# The maximum shift of a host atom, defect formation energy and outward shift of the neighbours of point defects in crystals that contain nitrogen

For 15 point defects in crystals that contain nitrogen, the following table gives the maximum shift of a host atom, defect formation energy and outward shift of the neighbours. All values were calculated with SevenNet-l3i5+D3(BJ), using SevenNet 0.13.0.

| crystal | crystal structure | defect | max. shift of a host atom (Å) | defect formation energy (eV) | mean outward shift of neighbours (Å) |
|---|---|---|---|---|---|
| NaNO2 | Imm2 | N vacancy, cell of 31 atoms | 0.99 | 1.77 | −0.587 |
| Al2InN3 | Cm | N vacancy (site 5 of 6), cell of 35 atoms | 0.47 | 4.59 | −0.061 |
| SiGeSnN4 | Cc | N vacancy (site 1 of 4), cell of 27 atoms | 0.44 | 1.74 | −0.075 |
| Mg2GeSnN4 | Pc | N vacancy (site 2 of 4), cell of 31 atoms | 0.31 | 2.66 | −0.005 |
| In4PN3 | P-43m | P vacancy, cell of 31 atoms | 0.30 | 1.35 | −0.295 |
| YScInN3 | Pmmm | Sc vacancy, cell of 23 atoms | 0.25 | 7.67 | 0.212 |
| AlIn2N3 | P3m1 | In-on-Al antisite (site 1 of 2), cell of 36 atoms | 0.22 | 2.06 | 0.218 |
| Si5GeN8 | Pm | Si vacancy (site 2 of 5), cell of 27 atoms | 0.21 | 11.36 | 0.105 |
| ScAl2N3 | Cm | Al-on-Sc antisite (site 2 of 2), cell of 36 atoms | 0.21 | 0.10 | −0.155 |
| BN | wurtzite | B vacancy, +2.4% biaxial strain in the (0001) plane, cell of 47 atoms | 0.19 | 8.00 | 0.171 |
| AlIn5N6 | P3m1 | N vacancy (site 1 of 6), cell of 35 atoms | 0.16 | 1.84 | −0.143 |
| ZrTiN2O | Cc | Ti-on-Zr antisite, cell of 30 atoms | 0.16 | 0.71 | −0.090 |
| Sc2Al3InN6 | Cm | In-on-Al antisite (site 2 of 3), cell of 36 atoms | 0.15 | 3.54 | 0.126 |
| GaAlN2 | Cm | Ga-on-Al antisite (site 2 of 3), cell of 36 atoms | 0.06 | 1.88 | 0.052 |
| YSc3In2N6 | Pmm2 | Sc-on-In antisite (site 2 of 2), cell of 24 atoms | 0.05 | −4.61 | −0.039 |

Of all the crystals listed, the In-on-Al antisite in AlIn2N3 has the largest outward shift of the neighbours (0.218 Å) and the N vacancy in NaNO2 the smallest (−0.587 Å). As a rule, though not always, the crystals whose outward shift of the neighbours is larger are also those whose defect formation energy is higher. An exception is the Sc-on-In antisite in YSc3In2N6: its outward shift of the neighbours is larger than that of the N vacancy in NaNO2 (−0.039 Å against −0.587 Å), yet its defect formation energy is lower (−4.61 eV against 1.77 eV). Likewise, the In-on-Al antisite in AlIn2N3 and the Si vacancy in Si5GeN8 do not follow the pattern. The outward shift of the neighbours of the In-on-Al antisite in AlIn2N3 is larger than that of the Si vacancy in Si5GeN8 (0.218 Å and 0.105 Å respectively), whereas its defect formation energy is lower (2.06 eV against 11.36 eV).

All defects considered here are neutral. Their energies are given for atoms exchanged with the pure elements.